**Table of band gaps for crystals of space group Amm2 that contain oxygen**

The table lists the band gaps of 12 crystals of space group Amm2 that contain oxygen, calculated with PBEsol in SIESTA 5.4.2. The mean atomic mass is not a result of the calculations. It follows directly from the chemical formula.

| crystal | band gap (eV) | mean atomic mass (u) |
|---|---|---|
| TiFeNiO5 | 0.0 | 30 |
| Ti2S3O | 0.0 | 35 |
| K2TaVO6 | 1.9 | 41 |
| SrZrO3 | 3.4 | 45 |
| RbK2Ta3B2O12 | 2.6 | 46 |
| Zn3CdO4 | 0.4 | 47 |
| MgZnCd2O4 | 0.5 | 47 |
| KLaRu2O6 | 0.0 | 48 |
| Rb2KTa3B2O12 | 2.6 | 48 |
| KNaTa2O6 | 2.1 | 52 |
| BaSrRu2O6 | 0.0 | 52 |
| TaPb2BiO6 | 1.5 | 90 |

No clear connection between the mean atomic mass and the band gap can be read from this table. The 5 crystals that contain tantalum have a mean band gap of 2.1 eV. For the others, the mean is 0.6 eV.